Calculated density, volume per atom and lattice parameter c of crystals of space group P6_3/mcm that contain silicon

Calculations with PET-OMAD-S, carried out in UPET, gave the density, volume per atom and lattice parameter c of 9 crystals of space group P6_3/mcm that contain silicon shown in the table. The mean atomic mass column was determined from the composition alone and did not depend on the calculations.

| crystal | density (g/cm³) | mean atomic mass (u) | volume per atom (Å³) | c (Å) |
|---|---|---|---|---|
| Ta5Si3 | 13.04 | 123.6 | 15.74 | 5.22 |
| Hf5Si3 | 11.23 | 122.1 | 18.05 | 5.45 |
| Hf3Ti2Si3 | 8.91 | 89.4 | 16.66 | 5.23 |
| Nb5Si3 | 7.12 | 68.6 | 15.99 | 5.21 |
| Ti2Nb3Si3 | 6.20 | 57.3 | 15.36 | 5.08 |
| Zr3Ti2Si3 | 5.51 | 56.7 | 17.09 | 5.27 |
| Ti3V2Si3 | 4.88 | 41.2 | 14.04 | 4.91 |
| Y5Si3 | 4.60 | 66.1 | 23.86 | 6.29 |
| Ti5Si3 | 4.46 | 40.4 | 15.04 | 5.08 |

Among these crystals, the lattice parameter c reached its maximum of 6.29 Å for Y5Si3 and its minimum of 4.91 Å for Ti3V2Si3. When the crystals were compared pairwise, the one with the larger lattice parameter c usually also had the larger volume per atom. Compared with Nb5Si3, Ta5Si3 had a larger lattice parameter c (5.22 Å against 5.21 Å) but a smaller volume per atom (15.74 Å³ against 15.99 Å³), contrary to the trend. Averaged over the 5 crystals that contain titanium, the lattice parameter c was 5.11 Å, whereas the average over the rest was 5.54 Å.